# A worked example: maximum zone-centre phonon frequency without LO shift and mean nearest-neighbour distance in crystals that contain sodium

Here we look at 7 crystals that contain sodium. For each one, the maximum zone-centre phonon frequency without LO shift and mean nearest-neighbour distance were computed with revPBE, using SIESTA 5.4.2, and the results are collected in the table.

```
crystal,structure,"max. phonon at Γ, no LO shift (cm⁻¹)",mean nearest-neighbour distance (Å)
NaBiS2,R-3m,242,2.92
NaNbO3,R3m,604,2.05
NaRhO2,Fd-3m,499,2.19
Na2YAuF6,Fm-3m,518,2.41
Na2LiNbO4,P-6m2,750,2.07
CsNaF2,R-3m,253,2.67
NaNbS2,P6_3/mmc,399,2.61
```

Of all the crystals listed, Na2LiNbO4 has the highest maximum zone-centre phonon frequency without LO shift and NaBiS2 the lowest maximum zone-centre phonon frequency without LO shift, with 750 cm⁻¹ and 242 cm⁻¹. In this table, maximum zone-centre phonon frequency without LO shift and mean nearest-neighbour distance tend to pull against each other, with a higher maximum zone-centre phonon frequency without LO shift in most cases pairing with a smaller mean nearest-neighbour distance. Na2YAuF6 and NaRhO2 run against this tendency. Na2YAuF6 has the higher maximum zone-centre phonon frequency without LO shift of the two (518 cm⁻¹ and 499 cm⁻¹), while its mean nearest-neighbour distance is larger (2.41 Å and 2.19 Å). Splitting the table helps here. Crystals that contain oxygen, 3 in all, average 618 cm⁻¹ in maximum zone-centre phonon frequency without LO shift, and the rest average 353 cm⁻¹.